# Point defects in crystals that contain hafnium: outward shift of the neighbours and density of states near the Fermi level

For 8 point defects in crystals that contain hafnium we calculated the outward shift of the neighbours and density of states near the Fermi level with PBEsol, using the unnamed code, and the results are collected in the following table.

\begin{tabular}{lrrrr}
\hline
crystal & crystal structure & defect & mean outward shift of neighbours (Å) & DOS within 0.4 eV of the Fermi level (states/eV per atom) \\
\hline
HfTa2Si6 & C222 & Hf vacancy, cell of 35 atoms & -0.096 & 0.280 \\
HfH2 & I4/mmm & H vacancy, cell of 23 atoms & -0.030 & 0.204 \\
ZrHfH4 & Imma & H vacancy (next to 6 H, 3 Hf and 1 Zr), cell of 23 atoms & -0.014 & 0.240 \\
ZrHfN2 & P4/mmm & N vacancy (next to 4 Hf and 2 Zr), +1\% biaxial strain in the (001) plane, cell of 31 atoms & 0.025 & 0.338 \\
Hf2Ti3N5 & I4/mmm & N vacancy (next to 5 Hf and 1 Ti), cell of 49 atoms & 0.030 & 0.392 \\
HfTaNbC3 & Imm2 & Hf vacancy, cell of 29 atoms & 0.032 & 0.262 \\
HfTi3N4 & C2/m & Hf-on-Ti antisite (site 1 of 2), cell of 32 atoms & 0.038 & 0.388 \\
Hf8C5 & R-3m & C vacancy (site 3 of 3), cell of 25 atoms & 0.052 & 0.447 \\
\hline
\end{tabular}

The density of states near the Fermi level spans from 0.204 states/eV per atom for the H vacancy in HfH2 to 0.447 states/eV per atom for the C vacancy in Hf8C5. As a rule of thumb for this table, the density of states near the Fermi level is higher in crystals whose outward shift of the neighbours is larger. Not every pair fits. The H vacancy in ZrHfH4 has an outward shift of the neighbours of -0.014 Å and the Hf vacancy in HfTa2Si6 one of -0.096 Å, so the outward shift of the neighbours of the H vacancy in ZrHfH4 is larger, but the density of states near the Fermi level of the H vacancy in ZrHfH4 is lower: 0.240 states/eV per atom, compared with 0.280 states/eV per atom for the Hf vacancy in HfTa2Si6.